### Worked example on crystals of space group R3m that contain oxygen: band gap, static permittivity, elastic constant C33 and longitudinal speed of sound

Using VASP with PBE, the band gap, static permittivity, elastic constant C33 and longitudinal speed of sound were calculated for each of 11 crystals of space group R3m that contain oxygen, and the table records the results.

| crystal | band gap (eV) | static relative permittivity | C33 (GPa) | longitudinal speed of sound (km/s) |
|---|---|---|---|---|
| ZrHfPb2O6 | 3.07 | 51 | 182.0 | 4.78 |
| KNbO3 | 2.46 | 28 | 193.9 | 5.65 |
| TiGe2SnO6 | 1.41 | 32 | 140.2 | 5.60 |
| CuSbSO | 0.65 | 22 | 75.1 | 4.23 |
| MgAlInO4 | 2.47 | 9 | 255.3 | 7.21 |
| BaSrSO | 2.22 | 24 | 98.9 | 4.28 |
| CsRbCl2O6 | 5.42 | 6 | 5.9 | 2.22 |
| AlAsO3 | 3.80 | 9 | 165.3 | 6.06 |
| BaTiO3 | 2.57 | 31 | 196.8 | 5.11 |
| ScAlO3 | 3.98 | 16 | 290.6 | 9.24 |
| NaCu3SO | 1.93 | 8 | 45.3 | 3.32 |

On the whole, the elastic constant C33 was higher where the longitudinal speed of sound was higher. One exception was AlAsO3. Its longitudinal speed of sound of 6.06 km/s was higher than the 5.11 km/s of BaTiO3, but its elastic constant C33 of 165.3 GPa was lower than the 196.8 GPa of BaTiO3. The 3 crystals that contain aluminium had a mean elastic constant C33 of 237.1 GPa, against 117.3 GPa for the rest.